### Computed formation energy and volume per atom of crystals that contain platinum

Below you will find formation energy and volume per atom of 11 crystals that contain platinum. The numbers come from PBE calculations run in Quantum ESPRESSO 7.5. The mean atomic mass column is worked out from the formula and is not an output of the calculations. Volumes from PBE are usually slightly larger than measured ones, and densities slightly lower as a result.

| crystal | formation energy (eV/atom) | volume per atom (Å³) | mean atomic mass (u) |
|---|---|---|---|
| Pt2Ru3 (I4/mmm) | 0.02 | 14.47 | 139 |
| MnNi3Pt3Ru (P4mm) | −0.05 | 13.50 | 115 |
| PtIrMo6 (P-4m2) | −0.11 | 15.62 | 120 |
| ZrPt (CsCl type) | −0.92 | 18.82 | 143 |
| Al2Ni2CuPt (P4mm) | −0.43 | 12.68 | 72 |
| Al3Cu3Pt2 (P-6m2) | −0.46 | 15.07 | 83 |
| PdPtSi (P6_3/mmc) | −0.39 | 14.60 | 110 |
| Co2PtRuSi4 (R-3m) | −0.33 | 12.52 | 66 |
| MnCo9PtRu (P3m1) | 0.09 | 11.80 | 73 |
| Pt2Bi (P4/nmm) | −0.10 | 20.09 | 200 |
| Co2PtRuSi8 (P4/mmm) | −0.41 | 14.20 | 53 |

The largest volume per atom in the table belongs to Pt2Bi, at 20.09 Å³, and the smallest to MnCo9PtRu, at 11.80 Å³. In most cases a larger volume per atom goes along with a higher mean atomic mass. Co2PtRuSi8 and MnCo9PtRu are a case where it does not hold. Co2PtRuSi8 has 14.20 Å³ for volume per atom and MnCo9PtRu has 11.80 Å³, yet the mean atomic mass of Co2PtRuSi8 is lower, at 53 u against 73 u. A further case is Al3Cu3Pt2. With 15.07 Å³, it has the larger volume per atom compared with 14.47 Å³ for Pt2Ru3, yet its mean atomic mass of 83 u is lower than the 139 u found for Pt2Ru3. Crystals that contain ruthenium (5 of them) average 13.30 Å³ in volume per atom, compared with 16.15 Å³ for the remainder.